We calculated the effective electron mass and minimum direct gap of 11 crystals of space group C2 with LDA, using SIESTA, and collect the results in the table below. All calculations were performed on structures that had previously been relaxed with r2SCAN. The column for the mean atomic mass contains values derived from the chemical formulae, not from the calculations.

| crystal | electron mass (mₑ) | minimum direct gap (eV) | mean atomic mass (u) |
|---|---|---|---|
| YScSi2O7 | 1.8 | 4.787 | 27.46 |
| GeC3O8 | 1.0 | 4.236 | 19.72 |
| Li2TaNbO6 | 1.7 | 3.710 | 38.37 |
| K2GePbO4 | 1.2 | 2.921 | 52.75 |
| Cs2GePbO4 | 1.3 | 2.421 | 76.21 |
| WSnO5 | 1.2 | 2.315 | 54.65 |
| ScAl2In3N6 | 0.2 | 2.039 | 43.95 |
| CdGe2SnO7 | 0.2 | 1.883 | 44.40 |
| ScGa2In3N6 | 0.1 | 1.284 | 51.08 |
| ZnIn4CdSe8 | 0.1 | 0.864 | 90.63 |
| ScIn3Bi2N6 | 0.3 | 0.488 | 74.28 |

The largest minimum direct gap in the table belongs to YScSi2O7 (4.787 eV) and the smallest minimum direct gap to ScIn3Bi2N6 (0.488 eV). For the majority of entries, a crystal whose minimum direct gap is larger than that of another also has a larger effective electron mass.

Comparing GeC3O8 and Cs2GePbO4 shows a deviation from this behaviour, since GeC3O8 combines a larger minimum direct gap (4.236 eV against 2.421 eV) with an effective electron mass that is smaller (1.0 mₑ against 1.3 mₑ). ScGa2In3N6 and ScIn3Bi2N6 provide another counterexample, since ScGa2In3N6 combines the larger minimum direct gap of the two (1.284 eV vs. 0.488 eV) with an effective electron mass that is smaller than that of ScIn3Bi2N6 (0.1 mₑ vs. 0.3 mₑ). For the 4 crystals that contain indium, we obtain a mean minimum direct gap of 1.169 eV, while the rest average 3.182 eV.